**Comparing electron affinity and band gap across films that contain oxygen**

Below are 9 films that contain oxygen. Their electron affinity and band gap come from calculations with PBE+D4 in CP2K.

\begin{tabular}{lrrrr}
\hline
crystal & crystal structure & film & electron affinity (eV) & band gap (eV) \\
\hline
MgO(11-20) & P6\_3/mmc & 5.2 Å & 2.28 & 2.86 \\
Bi2SeO2(101) & I4/mmm & 3.7 Å & 3.42 & 1.66 \\
Al2O3(0001) & R-3c & 8.7 Å & 1.57 & 5.04 \\
ZnO(10-10) & – & 8 Å, O at the surface & 4.89 & 1.00 \\
Bi2TeO2(101) & I4/mmm & 3.8 Å & 3.79 & 0.97 \\
KBrO3(11-20) & R3m & 11.8 Å & 2.73 & 3.71 \\
CaSO4(110) & F-43m & 9.0 Å & 2.63 & 3.92 \\
SiO2(001) & rutile & 5.4 Å & 3.72 & 4.48 \\
Li2In2S3O(11-20) & – & 8 Å, O at the surface & 3.51 & 2.28 \\
\hline
\end{tabular}

The largest electron affinity belongs to ZnO(10-10), with 4.89 eV. The smallest electron affinity belongs to Al2O3(0001), with 1.57 eV. There is a trend in the table. Crystals with a larger band gap tend to have a smaller electron affinity. SiO2(001) and MgO(11-20) go against this trend. The band gap of SiO2(001) is larger (4.48 eV against 2.86 eV). But its electron affinity is larger (3.72 eV against 2.28 eV).